### Crystals that contain sodium: band gaps

We calculated the band gaps of 10 crystals that contain sodium with RPBE, using GPAW 26.7.0. The table collects the results. All structures were first relaxed with PBEsol. The calculations here then started from them. The column with the mean atomic mass needs no calculation. The formula fixes it. RPBE usually gives band gaps smaller than the measured values.

```
crystal    structure  band gap (eV)  mean atomic mass (u)
NaAlSi        P4/nmm          0.000                 26.02
Na6ZnGa2        C2/m          0.000                 38.09
Na3PSe2S2       Fmm2          1.615                 40.25
NaInCl4         R-3m          1.870                 46.60
Na3Sb       P6_3/mmc          0.586                 47.68
NaLiTa2O6     P4/mmm          2.407                 48.78
NaLaSn2O6      I-42m          2.175                 49.53
Na6ZnSb2        C2/m          0.000                 49.65
NaZn13         Fm-3c          0.000                 62.35
Na6ZnTl2        C2/m          0.000                 68.01
```

Sorting by band gap does not bring the mean atomic mass into any clear order.